Density, mean nearest-neighbour distance and formation energy in a set of crystals of space group F-43m

For 14 crystals of space group F-43m we calculated the density, mean nearest-neighbour distance and formation energy with PET-MAD-S 1.6, using UPET, and the results are collected in the following table. The column with the mean atomic mass needs no calculation, since the formula fixes it.

```
crystal	density (g/cm³)	mean atomic mass (u)	mean nearest-neighbour distance (Å)	formation energy (eV/atom)
LiMgIn2	4.9	65	3.06	-0.1458
Mg2AlPd	4.6	46	2.78	-0.4085
PtTeS	7.8	118	2.51	-0.4484
GaInN2	6.6	53	2.01	-0.3143
LiIn2Ag	7.1	86	2.97	-0.1601
MgSc4ZnSe8	4.4	64	2.57	-1.7451
K2AuBi	7.0	121	3.35	-0.2885
AlCuAgPd	8.9	76	2.65	-0.3059
CaLiSn2	4.5	71	3.24	-0.2603
Al5AgS8	3.2	36	2.35	-1.1504
MgAgAuSn	9.7	112	2.92	-0.1593
Li2AgSb	5.6	61	2.86	-0.5092
Ga2SbP	5.0	73	2.46	-0.2912
HfTiAl4	5.6	56	2.74	-0.4385
```

The mean atomic mass and the density mostly rise together here. Not every pair fits. CaLiSn2 has a mean atomic mass of 71 u and GaInN2 one of 53 u, so the mean atomic mass of CaLiSn2 is higher, but the density of CaLiSn2 is lower: 4.5 g/cm³, compared with 6.6 g/cm³ for GaInN2. The comparison between CaLiSn2 and GaInN2 is settled by volume. With 26.24 Å³ per atom against 13.46 Å³, the atoms of CaLiSn2 are spread out enough that, despite their greater mass, its density ends up lower, since density is the mean atomic mass divided by the volume per atom.